### Computed Poisson's ratio, transverse speed of sound, longitudinal speed of sound and mean nearest-neighbour distance of crystals of space group Pmc2_1

PBEsol calculations in VASP supplied the Poisson's ratio, transverse speed of sound, longitudinal speed of sound and mean nearest-neighbour distance of the 9 crystals of space group Pmc2_1 in the following table.

```
crystal     Poisson's ratio  transverse speed of sound (km/s)  longitudinal speed of sound (km/s)  mean nearest-neighbour distance (Å)
B2PN                 0.1472                             8.213                                12.8                               1.6903
InAlN2               0.2930                             3.797                                 7.0                               1.9582
NiRuSi2              0.2668                             4.034                                 7.2                               2.3305
PtIrSi2              0.2975                             2.846                                 5.3                               2.4078
PdPtSi2              0.3206                             2.725                                 5.3                               2.4249
MgZnSe2              0.3435                             2.139                                 4.4                               2.4740
ZnCdSe2              0.3438                             1.913                                 3.9                               2.4902
Zn2TeSe              0.3053                             2.133                                 4.0                               2.4931
Na2SrCdSb2           0.2948                             1.793                                 3.3                               3.0707
```

The largest mean nearest-neighbour distance belongs to Na2SrCdSb2 (3.0707 Å) and the smallest to B2PN (1.6903 Å). On the whole, the transverse speed of sound is lower where the mean nearest-neighbour distance is larger. A departure from this is found for NiRuSi2 and InAlN2. Although the mean nearest-neighbour distance of NiRuSi2 is larger (2.3305 Å versus 1.9582 Å), its transverse speed of sound is higher (4.034 km/s versus 3.797 km/s).